For 7 single layers, the density of states near the Fermi level and mean nearest-neighbour distance were computed at the PBE level in VASP 6.6.1 and are listed here.

| crystal | DOS within 0.2 eV of the Fermi level (states/eV per atom) | mean nearest-neighbour distance (Å) |
|---|---|---|
| LuNbSe4 | 0.2 | 2.637 |
| NaGaSeS | 1.4 | 2.599 |
| CuS | 1.1 | 2.302 |
| Zr2Mo2Te3Se5 | 0.8 | 2.648 |
| HfTaTe2Se2 | 0.5 | 2.699 |
| NbMo2SeS5 | 0.4 | 2.435 |
| Ga2GePbI2 | 0.5 | 2.904 |

We found no clear connection between the density of states near the Fermi level and the mean nearest-neighbour distance of these crystals. Taking only the 3 crystals that contain sulfur gave a mean density of states near the Fermi level of 1.0 states/eV per atom. The other crystals averaged 0.5 states/eV per atom. NaGaSeS came out with the highest density of states near the Fermi level, 1.4 states/eV per atom, while LuNbSe4 had the lowest density of states near the Fermi level, 0.2 states/eV per atom.